I ran LDA calculations in SIESTA for 11 crystals of space group Immm that contain carbon, and the table gives the lattice parameter a, formation energy, density and lattice parameter b that came out of them. Not all of these crystals are known to be makeable, and calculations of this kind cannot settle that. Some exist only on paper.

```
crystal     a (Å)  formation energy (eV/atom)  density (g/cm³)  b (Å)
Ta3NbSiC3  4.5893                       -0.26            11.99  4.622
Nb2WCN2    3.0636                       -0.96            10.90  4.342
TaNb2CN2   3.0991                       -1.32            10.66  4.382
NbMo3SiC3  4.5332                        0.24             7.99  4.563
ZrNb2CN2   3.1516                       -1.54             7.95  4.463
Zr3CN2     3.2378                       -1.98             7.24  4.569
NbV3SiC3   4.3985                       -0.07             6.05  4.494
Sc3RuC4    3.2414                       -0.60             5.36  4.461
Sc3CoC4    3.3653                       -0.60             4.76  4.274
Sc3NiC4    3.3820                       -0.57             4.73  4.305
Sc3FeC4    3.3337                       -0.59             4.70  4.279
```

Crystals with a higher formation energy mostly have a larger lattice parameter a as well. Compare Nb2WCN2 with Zr3CN2. Although Nb2WCN2 has the higher formation energy, -0.96 eV/atom against -1.98 eV/atom, its lattice parameter a of 3.0636 Å is smaller than that of Zr3CN2, 3.2378 Å. The lattice parameter a ranges from 3.0636 Å for Nb2WCN2 to 4.5893 Å for Ta3NbSiC3. Averaged over the 3 crystals that contain silicon, the lattice parameter a is 4.5070 Å, compared with 3.2343 Å for the remaining crystals.